This table contains calculated values of Debye temperature, bulk modulus and shear modulus for 16 crystals of space group Amm2 that contain nickel. The calculations used SevenNet-l3i5 and were carried out in SevenNet 0.13.0. Unlike the other quantities, the mean atomic mass requires no calculation of the crystal. It is fixed by the formula.

```
crystal      mean atomic mass (u)  elastic Debye temperature (K)  bulk modulus (GPa)  shear modulus (GPa)
Fe2CoNi3B6                  34.30                         567.08               253.7                 81.3
CoNiB2                      34.81                         595.91               286.2                 91.8
MnCoNi6                     58.25                         467.80               178.3                 86.5
AlFe3Ni3Sb                  61.54                         344.46               158.9                 46.3
VNi2Pd3Si3                  63.54                         323.78               182.7                 41.2
MnFeNi9Pt                   69.51                         402.01               200.7                 74.4
Zn3GaNi3Sb                  70.46                         232.92               122.9                 23.1
Mn3Ni3Sn2                   72.29                         308.38               135.2                 42.5
Ti2NiPd3Ge3                 76.84                         277.16               149.1                 34.7
Ni4Pt2Si3                   78.80                         279.21               171.4                 38.4
NiPd5Ge3                    89.85                         235.03               151.9                 29.4
Fe6Co2NiPt3                 91.41                         325.19               194.8                 61.3
Ni4CuAuSn2                  91.59                         233.07               139.5                 30.0
Co2NiPt                     92.91                         314.43               220.3                 58.8
NiPd3Pt2Si3                 94.71                         255.92               191.3                 37.5
NiCu4Au3Sn4                114.89                         172.76                97.9                 19.1
```

Of all entries, CoNiB2 has the highest shear modulus, 91.8 GPa, and NiCu4Au3Sn4 the lowest, 19.1 GPa. Crystals with a higher Debye temperature mostly have a higher shear modulus as well. Compare Fe2CoNi3B6 (Debye temperature 567.08 K, shear modulus 81.3 GPa) with MnCoNi6 (Debye temperature 467.80 K, shear modulus 86.5 GPa). Here the crystal with the higher Debye temperature has the lower shear modulus.

It cannot be concluded from these calculations that all of these crystals can be made. Some exist only on paper.